# Computed density and mean nearest-neighbour distance for crystals of space group Cm

In MACE 0.3.16, with MACE-MPA-0, the density and mean nearest-neighbour distance were calculated for 15 crystals of space group Cm, and the table reports the results. The column of mean atomic mass needs no calculation, since it follows from the formula.

| crystal | density (g/cm³) | mean nearest-neighbour distance (Å) | mean atomic mass (u) |
|---|---|---|---|
| Ca5MgSe6 | 2.797 | 2.7529 | 58 |
| Zn5CuO6 | 5.449 | 1.9922 | 41 |
| MgZnCd2Te4 | 4.971 | 2.7737 | 103 |
| B4SbAsP2 | 4.521 | 2.0280 | 38 |
| Zr2TiTaSi8 | 5.634 | 2.5335 | 53 |
| HfTi2O5 | 6.032 | 2.0008 | 44 |
| Ga5In3SbAsP6 | 4.575 | 2.4579 | 67 |
| CuAgRh2 | 10.691 | 2.6065 | 94 |
| Al6Sb2As3P | 3.708 | 2.4644 | 55 |
| GaInSbAs | 5.320 | 2.5993 | 95 |
| Zr3Hf4TiO4 | 9.901 | 2.2600 | 92 |
| In6Sb2AsP3 | 5.071 | 2.6343 | 92 |
| Ca2Si2AsP2Br3 | 3.128 | 2.5221 | 51 |
| HfGe2SnO8 | 6.306 | 1.9404 | 48 |
| Al7BN8 | 3.237 | 1.8024 | 19 |

Where the mean nearest-neighbour distance is larger, the mean atomic mass is usually higher too. An exception is Zr2TiTaSi8 against Zr3Hf4TiO4: Zr2TiTaSi8 has the larger mean nearest-neighbour distance of the two (2.5335 Å against 2.2600 Å), yet its mean atomic mass of 53 u is lower than that of Zr3Hf4TiO4 (92 u). Nearly equal in mean nearest-neighbour distance, at 2.7529 Å and 2.7737 Å, Ca5MgSe6 and MgZnCd2Te4 still differ clearly in mean atomic mass, at 58 u and 103 u. The largest mean nearest-neighbour distance in the table belongs to MgZnCd2Te4 (2.7737 Å), the smallest to Al7BN8 (1.8024 Å).